**Table of electron affinity, minimum direct gap and ionisation energy for films that contain yttrium**

This table gives the electron affinity, minimum direct gap and ionisation energy for 12 films that contain yttrium. The values come from calculations with WC, done in SIESTA 5.4.2. The geometry of each crystal was relaxed beforehand, using PBE.

```
crystal,crystal structure,film,electron affinity (eV),minimum direct gap (eV),ionisation energy (eV)
YN(001),rock salt,7.4 Å,2.7,0.250,2.916
La2YSc3In3N9(010),–,"7 Å, La at the surface",2.1,1.348,3.239
YAlGaN3(100),P2_1,15.3 Å,1.4,2.273,3.643
LaYO3(11-20),P3m1,5.7 Å,0.6,3.212,3.646
La2LuYO6(11-20),P3m1,5.7 Å,0.7,3.130,3.710
YScInN3(010),–,"7 Å, Y at the surface",2.7,1.309,3.817
YSc3Ga2In3N9(010),–,"7 Å, Ga at the surface",4.3,0.497,4.612
YSc3Al2In3N9(010),–,"7 Å, Al at the surface",3.9,0.969,4.650
Y2Si2O7(110),–,"11 Å, O at the surface",1.9,4.331,6.209
Y2Si2SeO6(110),–,"11 Å, Se at the surface",2.5,4.110,6.405
YAlO3(11-20),R-3c,10.6 Å,2.4,4.011,6.433
Y2Si2SO6(110),–,"11 Å, S at the surface",2.3,4.377,6.494
```

At the top of the range in minimum direct gap stands Y2Si2SO6(110), with 4.377 eV. At the bottom stands YN(001), with 0.250 eV. The table shows a link between the two properties. A larger minimum direct gap mostly comes with a higher ionisation energy.

YAlGaN3(100) does not fit the pattern when set beside YSc3Ga2In3N9(010). Its minimum direct gap is larger (2.273 eV against 0.497 eV). Its ionisation energy is lower (3.643 eV against 4.612 eV). The mean minimum direct gap is 3.862 eV for the 6 crystals that contain oxygen. It is 1.108 eV for the remaining crystals.